Below are 15 films with (110) faces with their electron affinity, ionisation energy and band gap, each calculated with PBE+D3(BJ) using CP2K. Before these calculations, each structure was relaxed with PBEsol.

| crystal | crystal structure | film | electron affinity (eV) | ionisation energy (eV) | band gap (eV) |
|---|---|---|---|---|---|
| NaF(110) | rock salt | 13.1 Å | 1.3 | 6.2 | 5.0 |
| Mg2As2O7(110) | C2/m | 15.3 Å | 4.5 | 7.6 | 3.1 |
| Rb4HCl3(110) | P4/mmm | 12.9 Å | 0.8 | 4.0 | 3.1 |
| AgGaS2(110) | I-42d | 4.0 Å | 3.7 | 6.3 | 2.6 |
| Mg3ZnO4(110) | P4/mmm | 6.3 Å | 2.5 | 4.8 | 2.3 |
| MgO(110) | rock salt | 22.3 Å | 2.6 | 4.8 | 2.1 |
| Ga2InAs3(110) | Cmc2_1 | 4.0 Å | 3.5 | 5.4 | 1.9 |
| GaInP2(110) | Pmn2_1 | 10.7 Å | 3.5 | 4.7 | 1.2 |
| ZnSe2(110) | Pa-3 | 8.8 Å | 4.3 | 5.2 | 0.9 |
| BaSrBiCl(110) | P4/mmm | 6.6 Å | 2.5 | 3.3 | 0.8 |
| GaCuSe2(110) | I-42d | 5.9 Å | 4.6 | 5.2 | 0.7 |
| AlCuSe2(110) | I-42d | 5.9 Å | 4.8 | 5.5 | 0.7 |
| InN(110) | zinc blende | 5.3 Å | 4.5 | 5.2 | 0.7 |
| BAs(110) | zinc blende | 6.7 Å | 4.7 | 5.2 | 0.5 |
| GaP(110) | zinc blende | 5.8 Å | 5.0 | 5.4 | 0.4 |

As a rule, a larger electron affinity goes with a smaller band gap in this table. Compare Mg2As2O7(110) and BaSrBiCl(110): the electron affinity is 4.5 eV against 2.5 eV, the band gap 3.1 eV against 0.8 eV, so Mg2As2O7(110) combines a larger electron affinity with a band gap that is larger. NaF(110) has the largest band gap in the table (5.0 eV), and GaP(110) has the smallest (0.4 eV).